Each of the 6 point defects in crystals that contain zinc in the table was calculated with PBEsol using FLEUR, and the columns give their maximum gap near the Fermi level and maximum atomic spin moment.

```json
[
  {"crystal": "Zn2SeS", "crystal structure": "P-4m2", "defect": "25% Mn", "max. gap near the Fermi level (eV)": 0.948, "max. spin moment of an atom (μB)": 4.11},
  {"crystal": "Sc2ZnSnO6", "crystal structure": "R3", "defect": "16.7% N", "max. gap near the Fermi level (eV)": 1.938, "max. spin moment of an atom (μB)": 0.53},
  {"crystal": "ZnIn4CdO8", "crystal structure": "F-43m", "defect": "12.5% N", "max. gap near the Fermi level (eV)": 0.331, "max. spin moment of an atom (μB)": 0.45},
  {"crystal": "MgZn2O3", "crystal structure": "Cmc2_1", "defect": "16.7% N", "max. gap near the Fermi level (eV)": 1.240, "max. spin moment of an atom (μB)": 0.38},
  {"crystal": "Mg2ZnO3", "crystal structure": "P-3m1", "defect": "Zn vacancy, cell of 23 atoms", "max. gap near the Fermi level (eV)": 3.407, "max. spin moment of an atom (μB)": 0.21},
  {"crystal": "Mg7ZnO8", "crystal structure": "P2/m", "defect": "14.3% Li", "max. gap near the Fermi level (eV)": 4.016, "max. spin moment of an atom (μB)": 0.18}
]
```

If the crystals are compared in pairs, the one with the larger maximum atomic spin moment mostly has the smaller maximum gap near the Fermi level. An exception is found in Zn2SeS with 25% Mn and ZnIn4CdO8 with 12.5% N, where the crystal with the larger maximum atomic spin moment, Zn2SeS with 25% Mn (4.11 μB against 0.45 μB), has the larger maximum gap near the Fermi level, 0.948 eV against 0.331 eV. The 3 crystals that contain magnesium have a mean maximum gap near the Fermi level of 2.888 eV, compared with 1.072 eV for the rest.